Using SIESTA, the volume per atom and Fermi velocity were calculated at the LDA level for 6 crystals of space group Immm that contain palladium, and the values are summarised in the following table.

| crystal | volume per atom (Å³) | mean Fermi velocity (×10⁵ m/s) |
|---|---|---|
| PdRh2 | 13.56 | 3.28 |
| Pd2Mo | 14.23 | 4.73 |
| TiPd2 | 14.43 | 3.94 |
| TaPd2 | 14.85 | 5.50 |
| NbPd2 | 14.92 | 5.75 |
| In2Pd | 18.80 | 11.67 |

In2Pd shows the largest volume per atom (18.80 Å³) and PdRh2 the smallest (13.56 Å³). Broadly speaking, the volume per atom follows the Fermi velocity: where one is higher, the other is usually larger. Pd2Mo and TiPd2 depart from this pattern: with 4.73 ×10⁵ m/s against 3.94 ×10⁵ m/s, Pd2Mo has the higher Fermi velocity, yet its volume per atom of 14.23 Å³ is smaller than the 14.43 Å³ found for TiPd2.